Table of calculated formation energy and minimum direct gap: crystals that contain zinc

The table lists the formation energy and minimum direct gap of 7 crystals that contain zinc, calculated with PBEsol in Quantum ESPRESSO 7.5.

```
crystal     structure  formation energy (eV/atom)  minimum direct gap (eV)
Cs2ZnSeSO6       R-3m                       -1.48                     3.70
Li2ZnSnS4       I-42m                       -0.91                     1.75
NaZnHF2          Pmmm                       -1.66                     4.10
ZnCd2Te3       Cmc2_1                       -0.37                     0.77
Zn4CdSe4S        Imm2                       -0.66                     1.14
Zn2SeS         Pmc2_1                       -0.73                     1.62
ZnAu2SiS4       I-42m                       -0.34                     0.29
```

Without exception, the crystal ranked first in minimum direct gap ranks last in formation energy, and so on down the list. The highest formation energy belongs to ZnAu2SiS4 (-0.34 eV/atom), the lowest to NaZnHF2 (-1.66 eV/atom).